This table reports calculated band gap, minimum optical phonon frequency and mean nearest-neighbour distance for 15 crystals that contain oxygen. The calculations were made with r2SCAN+rVV10 in the unnamed plane-wave code. I obtained the mean atomic mass from the formula, not from the calculations.

| crystal | structure | band gap (eV) | min. optical phonon at Γ (cm⁻¹) | mean atomic mass (u) | mean nearest-neighbour distance (Å) |
|---|---|---|---|---|---|
| Ba3HfTi2O9 | P4mm | 2.206 | -261 | 55.3 | 2.16 |
| Li2ZrWO6 | P4/m | 2.592 | -261 | 38.5 | 2.01 |
| ZrTiGe2O6 | I4mm | 1.799 | -223 | 38.0 | 1.94 |
| Ti2CO2 | I4/mmm | 0.000 | -220 | 27.9 | 2.04 |
| BaPbO2 | R-3m | 0.000 | -153 | 94.1 | 2.30 |
| CaZr2PbO6 | Cmmm | 3.352 | -113 | 52.6 | 2.18 |
| ZnMoO4 | I4_1/a | 1.986 | -45 | 37.6 | 1.83 |
| ZrTiPb2O6 | Pmm2 | 2.687 | 12 | 64.9 | 2.03 |
| W3MoO8 | P-6m2 | 0.408 | 17 | 64.6 | 2.03 |
| WMo3O12 | Pm | 1.880 | 47 | 41.5 | 1.76 |
| W3Te5O | Cm | 0.925 | 57 | 133.9 | 2.43 |
| ZnSeO4 | I4_1/a | 2.906 | 65 | 34.7 | 1.71 |
| Ca2ZrGeO6 | Amm2 | 3.760 | 76 | 34.0 | 1.96 |
| PbO | P4/nmm | 1.492 | 86 | 111.6 | 2.32 |
| NiO2 | P-3m1 | 1.267 | 534 | 30.2 | 1.86 |

Sorting the crystals by mean nearest-neighbour distance does not bring their minimum optical phonon frequencies into any recognizable pattern. Taking the 4 crystals that contain titanium as a group, I obtain a mean minimum optical phonon frequency of -173 cm⁻¹, against 28 cm⁻¹ for all other entries. As is customary, imaginary phonon frequencies appear in this table with a negative sign. A structure that has one is not stable in its present form.